### Computed lattice parameter a and maximum zone-centre phonon frequency without LO shift for crystals of space group I4/m that contain sulfur

We calculated the lattice parameter a and maximum zone-centre phonon frequency without LO shift of 9 crystals of space group I4/m that contain sulfur with MACE-MPA-0, using MACE, and collected the results in the table.

```
crystal       a (Å)  max. phonon at Γ, no LO shift (cm⁻¹)
Sr2PtSO6     5.2512                                   633
Sr2ZrNbS2O4  5.7975                                   621
Sr2ZrSnS2O4  5.8183                                   555
Sr2TiRuS6    6.2762                                   381
Sr2TiIrS6    6.3133                                   387
Sr2TiOsS6    6.3370                                   393
Sr2TiMoS6    6.4829                                   375
La2SnPbS6    7.0765                                   350
Mg4ZnS5      8.2117                                   281
```

Where the maximum zone-centre phonon frequency without LO shift is higher, the lattice parameter a is usually smaller. One pair that goes against it is Sr2TiOsS6 (maximum zone-centre phonon frequency without LO shift 393 cm⁻¹, lattice parameter a 6.3370 Å) and Sr2TiRuS6 (maximum zone-centre phonon frequency without LO shift 381 cm⁻¹, lattice parameter a 6.2762 Å). Sr2TiOsS6 has the higher maximum zone-centre phonon frequency without LO shift, yet its lattice parameter a is larger. Take the 3 crystals that contain oxygen. Their mean maximum zone-centre phonon frequency without LO shift is 603 cm⁻¹, against 361 cm⁻¹ for the others. Start with the extremes: the maximum zone-centre phonon frequency without LO shift is highest for Sr2PtSO6, at 633 cm⁻¹, and lowest for Mg4ZnS5, at 281 cm⁻¹.